## The linear thermal expansion coefficient at 300 K, density, Young's modulus and Poisson's ratio of crystals that contain hafnium, as calculated

For 14 crystals that contain hafnium, I calculated the linear thermal expansion coefficient at 300 K, density, Young's modulus and Poisson's ratio with PET-OMAD-S in UPET 0.3.1, and the results are in the table below.

| crystal | linear thermal expansion at 300 K (×10⁻⁶/K) | density (g/cm³) | Young's modulus (GPa) | Poisson's ratio |
|---|---|---|---|---|
| HfZnCu2 (Heusler) | 14.4 | 10.911 | 99 | 0.3758 |
| HfAlCu2 (Heusler) | 12.5 | 9.554 | 115 | 0.3559 |
| HfAlNi2 (Heusler) | 11.7 | 9.807 | 129 | 0.3641 |
| HfSnSe (P4/nmm) | 11.1 | 9.883 | 131 | 0.2915 |
| HfGeTe (P4/nmm) | 10.7 | 10.081 | 143 | 0.2571 |
| HfZn3 (Cu3Au type) | 9.1 | 9.812 | 125 | 0.2218 |
| ZrHfGe2 (P4/mmm) | 9.1 | 8.819 | 142 | 0.2962 |
| ZrHfNi2Sn2 (P-4m2) | 8.7 | 9.339 | 178 | 0.2644 |
| HfSe (WC type) | 8.2 | 11.380 | 224 | 0.2282 |
| HfRuSi (Pnma) | 8.1 | 11.011 | 228 | 0.2962 |
| HfBe (CsCl type) | 6.9 | 10.522 | 191 | 0.2508 |
| HfRu (CsCl type) | 6.7 | 14.078 | 253 | 0.2856 |
| Hf3TiC4 (Pm-3m) | 6.6 | 11.159 | 387 | 0.2247 |
| ScHfB4 (Pmmm) | 4.6 | 7.557 | 453 | 0.1302 |

In terms of Poisson's ratio, the range runs from 0.1302 for ScHfB4 up to 0.3758 for HfZnCu2. There is a tendency for a higher Poisson's ratio to come with a larger linear thermal expansion coefficient at 300 K. Compare HfRu with HfZn3. The Poisson's ratio of HfRu is higher (0.2856 against 0.2218), and still its linear thermal expansion coefficient at 300 K of 6.7 ×10⁻⁶/K is smaller than that of HfZn3, which is 9.1 ×10⁻⁶/K.